## Mean nearest-neighbour distance and effective electron mass of crystals of space group Imm2 that contain oxygen

Using VASP and r2SCAN, we calculated the mean nearest-neighbour distance and effective electron mass of 12 crystals of space group Imm2 that contain oxygen, and the table that follows lists them for each crystal.

| crystal | mean nearest-neighbour distance (Å) | electron mass (mₑ) |
|---|---|---|
| CdWPb2O6 | 2.0415 | 1.814 |
| Rb2Al2As2O7 | 1.9485 | 1.133 |
| CsRbAl2As2O7 | 1.9586 | 1.097 |
| HfTi2SnO8 | 1.9732 | 0.915 |
| LaYAl2O6 | 1.9829 | 0.767 |
| BaSrHf2O6 | 2.1911 | 0.586 |
| GaInCu2O4 | 1.9007 | 0.472 |
| BaSrPb2O6 | 2.2541 | 0.436 |
| NaLaSn2O6 | 2.1195 | 0.401 |
| Hg2SiH2O5 | 1.5104 | 0.360 |
| HfSi2PbO8 | 1.8094 | 0.309 |
| MgZn2O3 | 1.9661 | 0.266 |

As for the effective electron mass, the two ends of the range are marked by CdWPb2O6 with 1.814 mₑ and by MgZn2O3 with 0.266 mₑ. A plot of the mean nearest-neighbour distance against the effective electron mass would show the points scattered without a clear trend.